The table below lists the densities of states near the Fermi level of 13 crystals that contain gallium, as calculated with PBE in GPAW. The mean atomic mass is included for reference. It is obtained from the formula and does not depend on the calculations.

| crystal | structure | DOS within 0.2 eV of the Fermi level (states/eV per atom) | mean atomic mass (u) |
|---|---|---|---|
| Mn6GaCdC2 | P4/mmm | 0.77 | 53.58 |
| Zn3GaAu3Sb | R3m | 0.32 | 122.32 |
| Al3GaCu2 | Pmmm | 0.33 | 46.29 |
| GaSbTe3 | Immm | 0.38 | 114.86 |
| GaSb | R-3m | 0.54 | 95.74 |
| Hf3Ga2W3 | R32 | 1.05 | 153.30 |
| ScGaGeTe4 | I-4m2 | 0.55 | 99.67 |
| Al2Ga | C2/m | 0.40 | 41.23 |
| SrZrGa4Pd4 | P4mm | 0.59 | 88.34 |
| Ga5Bi | R-3m | 0.42 | 92.93 |
| GaP | rock salt | 0.54 | 50.35 |
| GaInBiP | Pmm2 | 0.14 | 106.12 |
| AlGaHg2S4 | I-4 | 0.69 | 78.27 |

No clear relation between density of states near the Fermi level and mean atomic mass is apparent in this table. The density of states near the Fermi level ranges from 0.14 states/eV per atom for GaInBiP to 1.05 states/eV per atom for Hf3Ga2W3. Although the density of states near the Fermi level of ScGaGeTe4 (0.55 states/eV per atom) is close to that of GaP (0.54 states/eV per atom), their mean atomic masses differ markedly, at 99.67 u and 50.35 u.